Band gap and electron affinity of films that contain phosphorus

Below are band gap and electron affinity for 13 films that contain phosphorus. The values were computed with PBE, using GPAW. Geometry relaxation was done separately, with PBEsol.

| crystal | crystal structure | film | band gap (eV) | electron affinity (eV) |
|---|---|---|---|---|
| Ga3AsP2(11-20) | P3m1 | 5.8 Å | 0.3 | 4.928 |
| Al4GaP5(100) | I-4 | 13.0 Å | 0.8 | 4.699 |
| CdSiP2(11-20) | – | 8 Å, P at the surface | 0.5 | 4.616 |
| AlGa2P2N(100) | Imm2 | 7.2 Å | 0.5 | 4.567 |
| B3PN2(11-20) | P3m1 | 6.9 Å | 0.3 | 4.443 |
| Ga2InAsP2(010) | Imm2 | 12.0 Å | 0.6 | 4.378 |
| ZnSiP2(11-20) | R3m | 3.8 Å | 1.5 | 4.209 |
| GaP(110) | zinc blende | 17.3 Å | 1.1 | 4.154 |
| AlGa2P3(100) | Imm2 | 7.7 Å | 1.3 | 4.131 |
| GaIn2AsP2(010) | Imm2 | 18.4 Å | 0.9 | 4.116 |
| AlP(10-10) | wurtzite | 13.4 Å | 1.7 | 3.954 |
| In3SbP2(100) | I-4m2 | 8.6 Å | 0.8 | 3.811 |
| GaInAsP(010) | Cm | 4.1 Å | 1.7 | 3.448 |

In most cases, the larger the band gap, the smaller the electron affinity. Compare ZnSiP2(11-20) and In3SbP2(100): band gap 1.5 eV against 0.8 eV, electron affinity 4.209 eV against 3.811 eV. Here the larger band gap comes with an electron affinity that is larger. The same departure occurs for Al4GaP5(100) relative to B3PN2(11-20): with band gap at 0.8 eV against 0.3 eV, the electron affinity of Al4GaP5(100) is larger, at 4.699 eV against 4.443 eV. Ga3AsP2(11-20) has the largest electron affinity in the table (4.928 eV), GaInAsP(010) the smallest (3.448 eV).